### Results for crystals of space group P4/mmm: bulk modulus and volume per atom

The following table holds calculated bulk modulus and volume per atom for 10 crystals of space group P4/mmm. The calculations used r2SCAN and were run in the unnamed code.

| crystal | bulk modulus (GPa) | volume per atom (Å³) |
|---|---|---|
| Nb3GeO8 | 180 | 10.4 |
| ZrWC2 | 300 | 11.5 |
| Hf2CN | 265 | 12.0 |
| ZrTiPb2O6 | 181 | 13.3 |
| Ba3ZrSn2O9 | 160 | 14.4 |
| TiTaRu2 | 250 | 15.0 |
| Al5AgWMo | 157 | 15.3 |
| HfSF2 | 103 | 20.7 |
| Y2InCu | 68 | 24.1 |
| RbKBr2 | 18 | 33.3 |

- The volume per atom ranges from 10.4 Å³ for Nb3GeO8 to 33.3 Å³ for RbKBr2.
- A larger volume per atom is, for the most part, accompanied by a lower bulk modulus.
- The tendency does not hold for Hf2CN and Nb3GeO8. Although Hf2CN has a larger volume per atom (12.0 Å³, compared with 10.4 Å³), its bulk modulus is higher: 265 GPa against 180 GPa.
- The mean volume per atom is 12.7 Å³ for the 3 crystals that contain oxygen and 18.8 Å³ for the others.